Table: lattice parameter c and longitudinal speed of sound for crystals of space group Pmmm

For 11 crystals of space group Pmmm I calculated the lattice parameter c and longitudinal speed of sound with LDA, using VASP 6.6.1, and the following table sets out the results.

| crystal | c (Å) | longitudinal speed of sound (km/s) |
|---|---|---|
| NbCoRuMo | 3.9344 | 6.13 |
| HfVSi2 | 4.2489 | 5.39 |
| VWSi2 | 4.3364 | 6.15 |
| TiMoSi2 | 4.3726 | 7.08 |
| TiNbSi2 | 4.4319 | 6.68 |
| TiTaSi2 | 4.4382 | 5.79 |
| FeNi2Pt | 5.1743 | 5.31 |
| BaSrTiSnO6 | 5.6438 | 7.14 |
| ScAl2InN4 | 6.0895 | 8.92 |
| Sc2AlInN4 | 6.2333 | 8.72 |
| YSc2AlN4 | 6.2484 | 9.17 |

Where the longitudinal speed of sound is higher, the lattice parameter c is mostly larger as well. I would point to VWSi2 and FeNi2Pt as a case that goes against this. Although VWSi2 has the higher longitudinal speed of sound (6.15 km/s, compared with 5.31 km/s), its lattice parameter c (4.3364 Å) is smaller than that of FeNi2Pt (5.1743 Å). If we sort the table by longitudinal speed of sound, FeNi2Pt comes at one end with 5.31 km/s and YSc2AlN4 at the other with 9.17 km/s.